Tabulated density and mean nearest-neighbour distance of crystals that contain barium

The table below lists the density and mean nearest-neighbour distance of 7 crystals that contain barium, as calculated with r2SCAN in the unnamed plane-wave code. It should be kept in mind that the mean atomic mass follows from the composition and was not calculated.

```
crystal,structure,density (g/cm³),mean atomic mass (u),mean nearest-neighbour distance (Å)
Ba3BiN,P6_3/mmc,6.138,127,2.92
Ba2AuPtAs2,P-6m2,8.430,136,2.85
BaNi2As2,I4/mmm,6.690,81,2.56
Ba4Zr2HfPbO12,I4/mmm,7.254,65,2.27
BaCuO2,P4/mmm,6.416,58,2.18
BaSrZrPdO6,F-43m,6.433,52,2.18
BaPt4O8,R-3m,8.254,80,2.09
```

As a rule, though not without exceptions, the crystals with the larger mean nearest-neighbour distance are also those with the higher mean atomic mass. The tendency is not followed by BaCuO2 and BaPt4O8. Here BaCuO2 has the larger mean nearest-neighbour distance, 2.18 Å compared with 2.09 Å, while its mean atomic mass of 58 u is lower than the value of 80 u for BaPt4O8. Of the crystals in the table, Ba3BiN has the largest mean nearest-neighbour distance, at 2.92 Å, and BaPt4O8 has the smallest, at 2.09 Å. Whether all of these crystals can be made is not shown by calculations of this kind. Several may exist only on paper.